### Table of net spin moment per atom, mean nearest-neighbour distance and density for crystals that contain iron

The net spin moment per atom, mean nearest-neighbour distance and density of 18 crystals that contain iron follow. They were calculated with GPAW, using WC.

<table>
<tr><th>crystal</th><th>structure</th><th>net moment per atom (μB)</th><th>mean nearest-neighbour distance (Å)</th><th>density (g/cm³)</th></tr>
<tr><td>FePt</td><td>P4/mmm</td><td>1.60</td><td>2.668</td><td>15.4</td></tr>
<tr><td>Fe6SiPb</td><td>R-3m</td><td>1.39</td><td>2.370</td><td>9.6</td></tr>
<tr><td>FeAg</td><td>P4/mmm</td><td>1.40</td><td>2.678</td><td>9.5</td></tr>
<tr><td>FeNi3</td><td>Cu3Au type</td><td>1.18</td><td>2.476</td><td>9.0</td></tr>
<tr><td>Fe3Sn</td><td>P6_3/mmc</td><td>1.63</td><td>2.514</td><td>8.9</td></tr>
<tr><td>Fe2CoGe</td><td>F-43m</td><td>1.26</td><td>2.450</td><td>8.9</td></tr>
<tr><td>Fe3Ni</td><td>Cu3Au type</td><td>1.49</td><td>2.473</td><td>8.8</td></tr>
<tr><td>FeNi</td><td>P4/mmm</td><td>1.57</td><td>2.477</td><td>8.7</td></tr>
<tr><td>GaFe3</td><td>P6_3/mmc</td><td>1.57</td><td>2.483</td><td>8.4</td></tr>
<tr><td>InFe6Si</td><td>R-3m</td><td>1.40</td><td>2.383</td><td>8.3</td></tr>
<tr><td>GaFe3</td><td>Cu3Au type</td><td>1.70</td><td>2.560</td><td>8.3</td></tr>
<tr><td>Fe6Ge2B</td><td>P-62m</td><td>1.38</td><td>2.258</td><td>8.1</td></tr>
<tr><td>Fe6SiGeSn</td><td>P-6</td><td>1.37</td><td>2.389</td><td>8.0</td></tr>
<tr><td>CrAlFe2</td><td>Heusler</td><td>0.22</td><td>2.434</td><td>7.1</td></tr>
<tr><td>AlFe3</td><td>Fm-3m</td><td>1.43</td><td>2.463</td><td>7.0</td></tr>
<tr><td>FeF2</td><td>rutile</td><td>0.00</td><td>1.977</td><td>4.4</td></tr>
<tr><td>FeF2</td><td>P4_2/mnm</td><td>0.00</td><td>1.981</td><td>4.3</td></tr>
<tr><td>LiFeF4</td><td>Cmmm</td><td>0.83</td><td>1.948</td><td>3.4</td></tr>
</table>

In most cases a larger mean nearest-neighbour distance goes with a higher density. This is a tendency, not a law. Compare GaFe3 (Cu3Au type) and Fe6SiPb. The mean nearest-neighbour distance of GaFe3 (Cu3Au type) is larger: 2.560 Å against 2.370 Å. But its density is lower: 8.3 g/cm³ against 9.6 g/cm³. For the 3 crystals that contain fluorine, the density averages 4.0 g/cm³. The remaining crystals average 8.9 g/cm³. FePt has the highest density in the table, 15.4 g/cm³. LiFeF4 has the lowest density, 3.4 g/cm³.